Point defects in crystals that contain scandium: maximum gap near the Fermi level and change in volume per atom

This table covers 12 point defects in crystals that contain scandium. For each, it gives the maximum gap near the Fermi level and change in volume per atom. We calculated them with PBEsol in VASP 6.6.1.

| crystal | crystal structure | defect | max. gap near the Fermi level (eV) | change in volume (%) |
|---|---|---|---|---|
| Sc5InN6 | P2/m | Mg-doped, cell of 24 atoms | 0.8 | -0.45 |
| ScInN2 | P3m1 | 25% Ti | 1.0 | -8.46 |
| Sc3Al2N5 | I4/mmm | 10% O | 0.4 | -0.06 |
| ScAlGa2O6 | R3 | 16.7% N | 2.7 | 2.40 |
| YScGaN3 | P3m1 | Sn-doped, cell of 24 atoms | 0.7 | 1.66 |
| ScAl2InO6 | R3 | Pb-doped, cell of 40 atoms | 1.9 | 6.13 |
| ScAl2GaO6 | R3 | In-doped, cell of 40 atoms | 4.2 | 1.45 |
| LaScTa2O8 | Cm | P-doped, cell of 24 atoms | 1.4 | -0.34 |
| ScAlN2 | C2/m | C-doped, cell of 32 atoms | 0.4 | 0.72 |
| ScInO3 | R3c | Ti-doped, cell of 40 atoms | 3.0 | -0.84 |
| ScGa2InO6 | P-3m1 | Ge-doped, cell of 30 atoms | 1.9 | 1.01 |
| ScTaO4 | Cmmm | Hf-doped, −3% biaxial strain in the (100) plane, cell of 24 atoms | 2.8 | 0.81 |

The change in volume per atom is largest for Pb-doped ScAl2InO6, at 6.13 %. It is smallest for ScInN2 with 25% Ti, at -8.46 %. The maximum gap near the Fermi level and the change in volume per atom appear unrelated in this table. The 5 crystals that contain aluminium have a mean change in volume per atom of 2.13 %. The others have a mean of -0.94 %.